### Data set: band gaps of crystals that contain hafnium

The data set covers 8 crystals that contain hafnium. Their band gaps are computed values, from PBEsol calculations run in SIESTA. Before these calculations, all geometries had been optimised using r2SCAN. Unlike the other columns, the mean atomic mass comes straight from the composition and involves no calculation of the crystal.

```
crystal	mean atomic mass (u)	band gap (eV)
ZrHfO4 (I-4m2)	55.6	3.9
Ba2HfPbO6 (P4/mmm)	75.6	0.3
MgHf4ZnO10 (Amm2)	60.2	4.5
ZrHfTe2Se2 (P2/m)	113.8	0.0
Sr2ZrHfP4 (Cmmm)	71.1	0.0
HfSn3S8 (R-3m)	65.9	0.6
ZrHfMo4N6 (P312)	61.5	0.0
HfPdGe (P4/nmm)	119.2	0.0
```

In most cases, the entries with a higher mean atomic mass are those with a smaller band gap. Ba2HfPbO6 and ZrHfMo4N6 go against this tendency. The mean atomic mass of Ba2HfPbO6 is higher (75.6 u compared with 61.5 u), but its band gap, at 0.3 eV, is larger than the 0.0 eV of ZrHfMo4N6.